### Crystals of three elements, minimum optical phonon frequency, volume per atom and bulk modulus

The table lists minimum optical phonon frequency, volume per atom and bulk modulus for 8 crystals of three elements, all calculated with PET-OMat-S in UPET 0.3.1.

| crystal | structure | min. optical phonon at Γ (cm⁻¹) | volume per atom (Å³) | bulk modulus (GPa) |
|---|---|---|---|---|
| TiNbN2 | P3m1 | 124.9 | 12.83 | 209 |
| Sc2AlN3 | C2/c | 46.9 | 10.62 | 209 |
| ZrSiC2 | R3m | 136.8 | 13.56 | 153 |
| TaCo2O4 | Imma | -33.5 | 11.62 | 143 |
| Ti2AgPt | P4/mmm | 77.8 | 16.39 | 134 |
| TiTaAg2 | P2/m | 42.8 | 17.50 | 124 |
| LiAuIr | Imma | 28.4 | 17.90 | 110 |
| TiSi3Ge4 | P-43m | 80.0 | 23.15 | 63 |

In crystals whose bulk modulus is higher, the volume per atom is mostly smaller. Compare TiNbN2 with TaCo2O4: TiNbN2 has the higher bulk modulus (209 GPa against 143 GPa) but the larger volume per atom (12.83 Å³ against 11.62 Å³).

Any negative frequency in the table above is an imaginary mode, so the structure is not stable as it stands.